Net spin moment per atom, mean nearest-neighbour distance and density of crystals that contain nickel

The table lists net spin moment per atom, mean nearest-neighbour distance and density for 13 crystals that contain nickel. All values were calculated at the PBE level with VASP 6.6.1.

```
crystal,structure,net moment per atom (μB),mean nearest-neighbour distance (Å),density (g/cm³)
HfCoNiSi2,C2,0.0,2.371,8.672
Hf2CoNi3Si4,P-4m2,0.1,2.386,8.611
FeNiB2,I-4m2,0.3,1.957,7.037
K2NiO2,I4/mmm,0.4,2.121,2.712
NiCu2Ru,I4/mmm,0.5,2.573,9.637
MnCoNi2B2,Fmm2,0.5,2.131,7.851
HfFeNi,Imma,0.5,2.576,11.646
Co2NiMo,Pmm2,0.5,2.460,9.488
FeCoNi9Pt,P4mm,0.9,2.484,10.168
Y2Fe5Ni5,Amm2,1.1,2.505,7.322
MnFe2Ni7Pd2,Pmm2,1.2,2.534,9.068
Fe5Ni2,C2/m,2.0,2.438,8.159
Fe13Ni3,P4/mmm,2.2,2.469,8.058
```

In most cases, the larger the mean nearest-neighbour distance, the higher the density. Y2Fe5Ni5 departs from the tendency relative to HfCoNiSi2: mean nearest-neighbour distance 2.505 Å against 2.371 Å, density 7.322 g/cm³ against 8.672 g/cm³. Its density is thus lower although its mean nearest-neighbour distance is larger. Similar mean nearest-neighbour distance does not imply similar density: K2NiO2 has 2.121 Å and 2.712 g/cm³, MnCoNi2B2 has 2.131 Å and 7.851 g/cm³. Volumes from PBE tend to be slightly above measured values, so the densities are slightly low.